### Calculated density of states near the Fermi level and Fermi velocity of crystals of space group P3m1

Calculated with r2SCAN in VASP, the density of states near the Fermi level and Fermi velocity of 14 crystals of space group P3m1 are collected in the table below. All calculations start from structures previously relaxed with PBEsol. From the formula alone follows the mean atomic mass, which is therefore not a calculated quantity.

<table>
<tr><th>crystal</th><th>mean atomic mass (u)</th><th>DOS within 0.2 eV of the Fermi level (states/eV per atom)</th><th>mean Fermi velocity (×10⁵ m/s)</th></tr>
<tr><td>NbCrN2</td><td>43</td><td>0.4</td><td>3.9</td></tr>
<tr><td>NbVN</td><td>53</td><td>0.5</td><td>4.7</td></tr>
<tr><td>MnFeCo</td><td>57</td><td>1.1</td><td>2.6</td></tr>
<tr><td>CdCuS2</td><td>60</td><td>0.5</td><td>3.7</td></tr>
<tr><td>AlRh</td><td>65</td><td>0.7</td><td>5.0</td></tr>
<tr><td>TaVN2</td><td>65</td><td>0.3</td><td>2.9</td></tr>
<tr><td>CdSiTeC</td><td>70</td><td>0.2</td><td>3.1</td></tr>
<tr><td>Cu2AsBr</td><td>70</td><td>0.3</td><td>5.8</td></tr>
<tr><td>CoNiSbI</td><td>92</td><td>0.6</td><td>3.3</td></tr>
<tr><td>AlCuPt</td><td>95</td><td>0.4</td><td>7.4</td></tr>
<tr><td>AlAuSe2</td><td>95</td><td>0.2</td><td>2.7</td></tr>
<tr><td>HgBiS2</td><td>118</td><td>0.5</td><td>3.2</td></tr>
<tr><td>CuIr</td><td>128</td><td>0.8</td><td>4.3</td></tr>
<tr><td>Hg2BiI</td><td>184</td><td>0.4</td><td>6.6</td></tr>
</table>

For these crystals, knowing the Fermi velocity says little about the mean atomic mass. Of the entries, 4 contain copper, and their mean Fermi velocity is 5.3 ×10⁵ m/s, compared with 3.8 ×10⁵ m/s for the remaining crystals.